Below are 11 point defects in crystals that contain copper with their density of states near the Fermi level and change in volume per atom, each calculated with LDA using GPAW 26.7.0.

```
crystal,crystal structure,defect,DOS within 0.4 eV of the Fermi level (states/eV per atom),change in volume (%)
AlCu,C2/m,20% Ga,0.207,0.199
Ga2Cu,P4/mmm,"Ni-doped, cell of 24 atoms",0.258,-0.960
Al2Cu,I4/mcm,12.5% Pt,0.351,1.614
Cu2TeSe,P3m1,11.1% Cl,0.386,0.464
Ga4CuRu,Pmmm,"Mo-doped, cell of 24 atoms",0.414,1.725
Cu2AuBi3,P-3m1,25% Li,0.430,0.753
Al4CuRu,R-3m,25% Zn,0.446,-0.703
YCu4Pt,F-43m,"Ag-doped, cell of 24 atoms",0.481,1.839
CuS2,Pa-3,"Se-doped, cell of 24 atoms",0.482,1.182
NaCu4S4,P-3m1,25% Cl,0.633,8.147
Cu,fcc,12.5% V,0.674,4.238
```

The density of states near the Fermi level and the change in volume per atom mostly rise together: a higher density of states near the Fermi level usually comes with a larger change in volume per atom. Compared with Al2Cu with 12.5% Pt, Al4CuRu with 25% Zn has a higher density of states near the Fermi level (0.446 states/eV per atom against 0.351 states/eV per atom) and still a change in volume per atom that is smaller (-0.703 % against 1.614 %). Cu with 12.5% V shows the highest density of states near the Fermi level in the table, at 0.674 states/eV per atom, while AlCu with 20% Ga shows the lowest density of states near the Fermi level, at 0.207 states/eV per atom. The 3 crystals that contain aluminium have a mean density of states near the Fermi level of 0.335 states/eV per atom, the others a mean of 0.470 states/eV per atom.